**Crystals of space group I4/mmm that contain silicon: calculated formation energy and density of states near the Fermi level**

This table gives the formation energy and density of states near the Fermi level of 9 crystals of space group I4/mmm that contain silicon, as obtained from PBE calculations carried out in CP2K. No calculation is needed for the mean atomic mass, which follows from the formula.

| crystal | mean atomic mass (u) | formation energy (eV/atom) | DOS within 0.2 eV of the Fermi level (states/eV per atom) |
|---|---|---|---|
| CoNi2Si6 | 38 | −0.3770 | 0.16 |
| CoSi2 | 38 | −0.0495 | 0.37 |
| ScNbSi4 | 42 | −0.1807 | 0.57 |
| CoPd2Si6 | 49 | −0.2427 | 0.25 |
| NbSi2 | 50 | −0.4323 | 0.32 |
| HfTi2Si2 | 66 | −0.6279 | 0.68 |
| CoPt2Si6 | 69 | −0.4032 | 0.17 |
| LaRu2Si2 | 79 | −0.8305 | 0.44 |
| LuRu2Si2 | 87 | −0.8383 | 0.51 |

Looking down the table, one sees that the mean atomic mass mostly runs opposite to the formation energy: crystals with a higher formation energy usually have a lower mean atomic mass. The trend does not hold for ScNbSi4 and CoNi2Si6. Although ScNbSi4 has the higher formation energy of the two (−0.1807 eV/atom against −0.3770 eV/atom), its mean atomic mass is higher than that of CoNi2Si6 (42 u against 38 u). The 4 crystals that contain cobalt have a mean formation energy of −0.2681 eV/atom, compared with −0.5819 eV/atom for the remaining crystals.